**Computed ionisation energy, electron affinity and minimum direct gap for a set of films with (11-20) faces**

The table lists the ionisation energy, electron affinity and minimum direct gap of 15 films with (11-20) faces, calculated with PBE+D3(BJ) in VASP. The crystal structures were relaxed beforehand with PBE.

| crystal | crystal structure | film | ionisation energy (eV) | electron affinity (eV) | minimum direct gap (eV) |
|---|---|---|---|---|---|
| Sr2ClF3(11-20) | R3m | 8.3 Å | 6.40 | 1.41 | 4.99 |
| Cs2O(11-20) | R-3m | 12.8 Å | 2.06 | 1.49 | 0.60 |
| RbLuSO(11-20) | R3m | 3.7 Å | 4.84 | 2.00 | 2.84 |
| MgCdS2(11-20) | P3m1 | 6.2 Å | 6.20 | 3.64 | 2.56 |
| Al2O3(11-20) | R-3c | 4.8 Å | 6.68 | 3.76 | 2.92 |
| MgZnO2(11-20) | R-3m | 7.6 Å | 4.71 | 3.88 | 0.83 |
| MgZn2O3(11-20) | P3m1 | 6.5 Å | 5.71 | 3.90 | 1.83 |
| CdZnS2(11-20) | R3m | 6.0 Å | 5.96 | 3.94 | 2.02 |
| Cd2TeSe(11-20) | P3m1 | 9.1 Å | 5.59 | 4.10 | 1.48 |
| In2AsP(11-20) | P3m1 | 10.7 Å | 5.13 | 4.17 | 0.96 |
| AlGa2As3(11-20) | P3m1 | 10.2 Å | 5.05 | 4.22 | 1.12 |
| Al4AsP3(11-20) | R3m | 7.9 Å | 5.63 | 4.30 | 1.55 |
| AlGaPN(11-20) | R3m | 8.7 Å | 4.64 | 4.37 | 0.41 |
| Si3C(11-20) | P3m1 | 6.8 Å | 4.69 | 4.50 | 0.58 |
| Al5As2P3(11-20) | R3m | 5.9 Å | 5.45 | 5.08 | 0.38 |

Ionisation energy and minimum direct gap tend to rise together in this table. The tendency fails for Cd2TeSe(11-20) and RbLuSO(11-20). Although Cd2TeSe(11-20) has the higher ionisation energy (5.59 eV against 4.84 eV), its minimum direct gap is smaller (1.48 eV against 2.84 eV).

Of all entries, Sr2ClF3(11-20) has the largest minimum direct gap, at 4.99 eV, and Al5As2P3(11-20) the smallest, at 0.38 eV. The mean minimum direct gap is 0.82 eV among the 4 crystals that contain phosphorus and 1.98 eV among the rest.